# Crystals of space group P4/mmm: maximum atomic spin moment and band gap

Here are 12 crystals of space group P4/mmm with their maximum atomic spin moment and band gap, all calculated with PBE+U in VASP 6.6.1. I relaxed the crystal structures beforehand with PBEsol, a different method from the one behind these values.

| crystal | max. spin moment of an atom (μB) | band gap (eV) |
|---|---|---|
| Ti2MnPbO6 | 4.683 | 2.3 |
| La2AlFeO6 | 4.473 | 0.8 |
| La2HfMnO6 | 4.267 | 0.0 |
| CaFeO2 | 3.645 | 0.0 |
| ZnCoPb2O4 | 2.607 | 0.0 |
| CaCoO2 | 2.269 | 0.0 |
| PrBi2BrO4 | 1.907 | 0.6 |
| PrBi2ClO4 | 1.906 | 0.5 |
| SrTi3O6 | 1.799 | 1.0 |
| BaTi3O6 | 1.795 | 0.7 |
| TiNbO4 | 0.707 | 0.0 |
| La2AlRuO6 | 0.481 | 0.0 |

Of all the crystals here, Ti2MnPbO6 comes out with the largest maximum atomic spin moment (4.683 μB), while La2AlRuO6 has the smallest (0.481 μB). I see no clear relation between the band gap and the maximum atomic spin moment in this table. Whether all of these crystals can be made is not something these calculations show, and some exist only on paper.